For 15 crystals that contain rhenium, the table gives the density and volume per atom as calculated with LDA in SIESTA.

```
crystal     structure  density (g/cm³)  volume per atom (Å³)
ReTe2       CdI2 type             10.2                  24.0
Re4Te7Se         P3m1              9.9                  24.0
TaReSe4          P2/m              9.5                  19.8
ReMo3Te3S5         Pm              7.2                  19.7
Re2TeS3          Imm2              9.0                  18.3
ReMo3Se3S5         Pm              6.8                  17.8
TiReSeS3         P3m1              6.4                  17.7
ReMoSeS3         P3m1              7.2                  17.5
ReWS4           P-6m2              8.3                  16.6
ScRe6Ge6       P6/mmm             13.1                  15.6
Pd5Re3           Pmm2             16.1                  14.1
Re2MoO9        P4/mmm              6.5                  13.1
Co5Re3           Pmm2             15.1                  11.7
ReO3           P6_322              8.9                  11.0
Cu2IrReN6         R-3              9.9                   9.9
```

- Separating the 4 crystals that contain tellurium from the rest gives mean values of volume per atom of 21.5 Å³ and 15.0 Å³, respectively.
- Knowing the volume per atom of a crystal here says little about its density.
- We obtain each density by dividing the mean atomic mass, in u, by the volume per atom, in Å³, and multiplying the quotient by 1.6605 to convert to g/cm³.